# Results: lattice parameter a and density for crystals of space group P4mm that contain cobalt

I used VASP with SCAN to calculate the lattice parameter a and density of the 7 crystals of space group P4mm that contain cobalt in this table.

```
crystal    a (Å)  density (g/cm³)
TiTaNbCo9   3.57             10.4
MnFeCoNi9   3.50              9.0
CoPtSiGe    3.27             11.1
TiAlCoPt    3.10             10.2
TiAlCoNi    2.91              6.5
TiAlCoAg    2.85              7.2
TiAlCoCu    2.81              6.5
```

On the whole, the density is higher where the lattice parameter a is larger. One pair that does not fit is TiTaNbCo9 (lattice parameter a 3.57 Å, density 10.4 g/cm³) and CoPtSiGe (lattice parameter a 3.27 Å, density 11.1 g/cm³). The lattice parameter a of TiTaNbCo9 is larger, and still its density is lower.